# Table of maximum gap near the Fermi level and maximum atomic spin moment for point defects in crystals that contain tin

The table below contains 9 point defects in crystals that contain tin, together with their maximum gap near the Fermi level and maximum atomic spin moment as calculated in SIESTA 5.4.2 with LDA. The geometries used here come from a relaxation carried out beforehand with PBE.

| crystal | crystal structure | defect | max. gap near the Fermi level (eV) | max. spin moment of an atom (μB) |
|---|---|---|---|---|
| Mg2SnO4 | Imma | In-doped, cell of 28 atoms | 2.387 | 0.2 |
| RbKSn2O3 | R-3m | Sn vacancy, cell of 27 atoms | 1.958 | 0.0 |
| LiInSnO4 | Pmc2_1 | Li vacancy, cell of 27 atoms | 1.490 | 0.5 |
| ZnSnO3 | R-3 | Zn vacancy, cell of 39 atoms | 1.365 | 0.2 |
| Cd2Sn3O8 | C2/m | Cd vacancy, cell of 25 atoms | 0.987 | 0.4 |
| SiGeSnN4 | Pm | Sn vacancy (site 1 of 2), cell of 27 atoms | 0.826 | 0.8 |
| SnSiO4 | Cmmm | 3.12% N, +3% biaxial strain in the (010) plane | 0.722 | 0.7 |
| SnS2 | Fd-3m | Sn vacancy, cell of 47 atoms | 0.366 | 0.6 |
| GeSn2N4 | Pm | C-doped, cell of 28 atoms | 0.248 | 0.7 |

Of all crystals listed, the Sn vacancy in SiGeSnN4 has the largest maximum atomic spin moment (0.8 μB), while the Sn vacancy in RbKSn2O3 has the smallest (0.0 μB). The maximum atomic spin moment broadly runs against the maximum gap near the Fermi level: where the maximum gap near the Fermi level is larger, the maximum atomic spin moment is mostly smaller. One exception concerns the Sn vacancy in SiGeSnN4 and the Sn vacancy in SnS2. The maximum gap near the Fermi level is larger for the Sn vacancy in SiGeSnN4 (0.826 eV) than for the Sn vacancy in SnS2 (0.366 eV), while the maximum atomic spin moment of the Sn vacancy in SiGeSnN4, at 0.8 μB, is larger than that of the Sn vacancy in SnS2, at 0.6 μB. Averaged over the 6 crystals that contain oxygen, the maximum atomic spin moment is 0.3 μB. For the remaining crystals the mean is 0.7 μB.